Below are 10 crystals of space group Cmmm that contain nitrogen. For each one the minimum optical phonon frequency and lattice parameter c were calculated with PET-MAD-S 1.6, using UPET.

| crystal | min. optical phonon at Γ (cm⁻¹) | c (Å) |
|---|---|---|
| NbNF | -266.7 | 2.994 |
| Nb2V2CN3 | 131.6 | 3.047 |
| Ti2TaNbN4 | -215.2 | 3.073 |
| YAl2GaN4 | -27.2 | 3.091 |
| HfTa2NbN4 | -260.4 | 3.134 |
| ZrHf2NbN4 | -97.1 | 3.200 |
| Zr2NbRuN4 | -143.2 | 3.240 |
| ZrNbMo2N4 | -345.5 | 3.244 |
| YSc4GaN6 | -143.8 | 4.552 |
| YSc5N6 | 175.0 | 4.567 |

YSc5N6 has the largest lattice parameter c in the table, 4.567 Å. The smallest lattice parameter c belongs to NbNF, with 2.994 Å. There is no clear connection between the lattice parameter c and the minimum optical phonon frequency in these data. Look at the signs in the table. A negative frequency here is really an imaginary one. An imaginary frequency means that the structure is not stable in this form.